### Crystals that contain oxygen, with calculated maximum atomic spin moment and formation energy

The following 14 crystals that contain oxygen were calculated with PBE+U in VASP 6.6.1, and the table reports their maximum atomic spin moment and formation energy. Of the quantities listed, the mean atomic mass is the one determined by the formula and not by the calculations.

| crystal | structure | max. spin moment of an atom (μB) | mean atomic mass (u) | formation energy (eV/atom) |
|---|---|---|---|---|
| Ba3V2O7 | I4/mmm | 0.99 | 52.2 | −2.928 |
| SrLa3Ni2O8 | Amm2 | 1.66 | 53.6 | −2.894 |
| Na5Ni9O16 | P2/m | 1.76 | 30.0 | −1.218 |
| VAgAs2O7 | P-1 | 1.90 | 38.2 | −1.684 |
| K6TiCrO7 | Pc | 1.95 | 29.8 | −2.248 |
| V8Co2O15F5 | Amm2 | 2.69 | 28.7 | −2.460 |
| CrAlCd2O5 | Ima2 | 2.91 | 42.6 | −2.008 |
| Li4Cr5Sn3O16 | Cm | 2.98 | 32.1 | −2.232 |
| La2Mn2GeO9 | C2/m | 3.14 | 43.2 | −2.697 |
| Sr6V3MnO14 | Amm2 | 3.80 | 39.9 | −2.900 |
| Mn3CdO6 | Cmmm | 3.89 | 37.3 | −1.758 |
| La3Fe5SiO14 | P3 | 4.24 | 41.2 | −2.651 |
| MnInO2 | Pna2_1 | 4.57 | 50.4 | −1.647 |
| K2MnP2O7 | P-42_1m | 4.62 | 25.6 | −2.657 |

The mean atomic mass and the maximum atomic spin moment appear to be unrelated for the crystals considered here. The largest maximum atomic spin moment in the table belongs to K2MnP2O7 (4.62 μB), and the smallest to Ba3V2O7 (0.99 μB). For the 5 entries that contain manganese, the maximum atomic spin moment averages 4.00 μB. The corresponding mean for the other entries is 2.34 μB. Calculations of this kind do not show whether all of these crystals can be made, and some of them exist only on paper.